Maximum zone-centre phonon frequency without LO shift and Fermi velocity for a set of crystals of two elements

Below are 19 crystals of two elements. Their maximum zone-centre phonon frequency without LO shift and Fermi velocity come from vdW-DF-cx calculations run in VASP. The mean atomic mass is read off the formula, so it does not depend on the calculations.

| crystal | structure | max. phonon at Γ, no LO shift (cm⁻¹) | mean atomic mass (u) | mean Fermi velocity (×10⁵ m/s) |
|---|---|---|---|---|
| NiMo | CsCl type | 69.4 | 77.3 | 3.36 |
| InTe | rock salt | 91.2 | 121.2 | 9.84 |
| InSe | rock salt | 101.6 | 96.9 | 8.51 |
| TaRu | CsCl type | 146.1 | 141.0 | 3.13 |
| RuMo | WC type | 168.2 | 98.5 | 5.10 |
| FePd | CsCl type | 180.2 | 81.1 | 2.77 |
| ZrRu | CsCl type | 193.0 | 96.1 | 6.27 |
| NiTe | NiAs type | 210.2 | 93.1 | 4.91 |
| GaRu | CsCl type | 222.4 | 85.4 | 4.90 |
| NbMo | CsCl type | 260.2 | 94.4 | 8.48 |
| Ti3Au | Cu3Au type | 266.5 | 85.1 | 1.89 |
| Ti3Cu | Cu3Au type | 272.0 | 51.8 | 1.67 |
| AlRu | CsCl type | 320.9 | 64.0 | 5.64 |
| AlCo | CsCl type | 338.5 | 43.0 | 3.18 |
| AlFe | CsCl type | 356.6 | 41.4 | 3.18 |
| ZrN | rock salt | 501.8 | 52.6 | 10.19 |
| MoN | WC type | 510.1 | 55.0 | 6.32 |
| TaB2 | P6/mmm | 812.0 | 67.5 | 8.76 |
| MnB2 | P6/mmm | 871.6 | 25.5 | 4.77 |

Of the crystals in the table, ZrN has the highest Fermi velocity, 10.19 ×10⁵ m/s, and Ti3Cu the lowest, 1.67 ×10⁵ m/s. Sorted by Fermi velocity, the crystals show no clear pattern in their mean atomic masses. A similar Fermi velocity does not mean a similar mean atomic mass: TaRu and AlFe have Fermi velocities of 3.13 ×10⁵ m/s and 3.18 ×10⁵ m/s but mean atomic masses of 141.0 u and 41.4 u.